Gathered in the table are 16 crystals that contain oxygen, together with their density and minimum optical phonon frequency as calculated with SevenNet using SevenNet-0.

\begin{tabular}{lrrr}
\hline
crystal & structure & density (g/cm³) & min. optical phonon at Γ (cm⁻¹) \\
\hline
Ba2TaAlO6 & Fm-3m & 7.34 & 125.85 \\
BaO & P6\_3/mmc & 5.00 & 82.94 \\
MgZnO2 & P3m1 & 4.10 & 81.62 \\
TiNbO4 & I4\_1/a & 5.41 & 75.39 \\
Li2Ta3NbAg2O12 & R3 & 7.32 & 63.23 \\
TaO2 & rutile & 9.84 & 56.79 \\
TaAuO4 & P2/c & 8.95 & 35.79 \\
HfSi2GeO8 & I-4 & 6.37 & -94.13 \\
BaCaHf2O6 & I-42m & 7.50 & -96.50 \\
TiV3O8 & P2/m & 4.37 & -102.76 \\
SnPbSO2 & P4/mmm & 7.45 & -136.50 \\
HfTiO4 & I-4m2 & 6.18 & -141.90 \\
Ti3VO8 & C222 & 3.82 & -142.51 \\
KSbO2 & R-3m & 4.72 & -195.32 \\
BaHfGa2O6 & I-42m & 7.66 & -224.55 \\
Ti2AlAgO6 & P4/mmm & 4.83 & -315.25 \\
\hline
\end{tabular}

No consistent connection between the density and the minimum optical phonon frequency emerges from these data.

Where the table reports a negative phonon frequency, this should be read as an imaginary frequency, which in turn shows that the crystal is not stable in the form considered.